What follows are the calculated density of states near the Fermi level, surface energy, mean nearest-neighbour distance and work function of 10 films that contain calcium. The method was PBEsol, and the program was VASP.

\begin{tabular}{lrrrrrr}
\hline
crystal & crystal structure & film & DOS within 0.2 eV of the Fermi level (states/eV per atom) & surface energy (J/m²) & mean nearest-neighbour distance (Å) & work function (eV) \\
\hline
CaGaN(100) & P4/nmm & 8.8 Å & 0.197 & 1.2 & 2.004 & 3.20 \\
Ca2CuO3(010) & Immm & 5.7 Å & 0.337 & 1.3 & 2.042 & 3.77 \\
CaN2(100) & I4/mmm & 7.1 Å & 0.400 & 0.6 & 1.613 & 2.54 \\
CaGa(100) & Cmcm & 5.9 Å & 0.425 & 0.8 & 2.827 & 3.03 \\
CaAg(100) & Cmcm & 4.0 Å & 0.447 & 0.7 & 2.892 & 3.04 \\
CaSn(010) & Cmcm & 11.5 Å & 0.471 & 0.5 & 3.084 & 2.57 \\
CaNi2Si2(100) & I4/mmm & 5.9 Å & 0.534 & 1.6 & 2.376 & 3.91 \\
CaCd3(111) & Cu3Au type & 7.9 Å & 0.540 & 0.6 & 3.106 & 3.40 \\
CaIn2(11-20) & P6\_3/mmc & 9.7 Å & 0.598 & 0.9 & 3.035 & 4.02 \\
CaBi2(001) & Cmcm & 6.8 Å & 0.954 & 0.7 & 3.242 & 3.95 \\
\hline
\end{tabular}

The density of states near the Fermi level spans a range from 0.197 states/eV per atom for CaGaN(100) to 0.954 states/eV per atom for CaBi2(001). As a rule, the density of states near the Fermi level is higher where the mean nearest-neighbour distance is larger. Compare CaAg(100) with CaNi2Si2(100). The mean nearest-neighbour distance is 2.892 Å for CaAg(100) and 2.376 Å for CaNi2Si2(100). The density of states near the Fermi level is 0.447 states/eV per atom for CaAg(100) and 0.534 states/eV per atom for CaNi2Si2(100). So CaAg(100) has the larger mean nearest-neighbour distance but the lower density of states near the Fermi level.